**Crystals of three elements: formation energy, density and volume per atom**

Here we collect 15 crystals of three elements. For each, the formation energy, density and volume per atom were calculated with MACE-MPA-0, using MACE.

| crystal | formation energy (eV/atom) | density (g/cm³) | volume per atom (Å³) |
|---|---|---|---|
| FeCoPt2 (R3m) | -0.0560 | 15.1 | 13.897 |
| NaCrSe2 (R-3m) | -0.8118 | 4.5 | 21.270 |
| ZrCoSb (half-Heusler) | -0.7058 | 8.0 | 18.799 |
| ZrTi3Si4 (Cmc2_1) | -0.7837 | 4.6 | 15.588 |
| Hg3SiO5 (P4/nmm) | -1.1779 | 9.1 | 14.449 |
| AgIrGe2 (Pmn2_1) | -0.0147 | 10.8 | 17.130 |
| MnCrTe2 (Imm2) | -0.1090 | 6.4 | 23.383 |
| Hf3AlN (Cmcm) | -0.9837 | 11.5 | 16.625 |
| AlBP2 (P3m1) | -0.1827 | 2.6 | 15.945 |
| YAlO3 (R3m) | -3.3409 | 5.3 | 10.296 |
| Co2NiCu (P4/mmm) | 0.1082 | 8.9 | 11.225 |
| Si3Ge4Sn3 (Cm) | 0.0816 | 4.7 | 25.623 |
| Mg5Te4S (R3m) | -0.9663 | 3.4 | 31.973 |
| Sn2Bi2O7 (Fd-3m) | -1.6600 | 8.3 | 13.963 |
| MnCd3Se4 (Pmm2) | -0.5888 | 5.0 | 29.222 |

In this table, the volume per atom and the formation energy show no clear relation to each other. For the formation energy, the two extremes are Co2NiCu, at 0.1082 eV/atom, and YAlO3, at -3.3409 eV/atom. The 3 crystals that contain oxygen have a mean formation energy of -2.0596 eV/atom, while the others have a mean of -0.4177 eV/atom.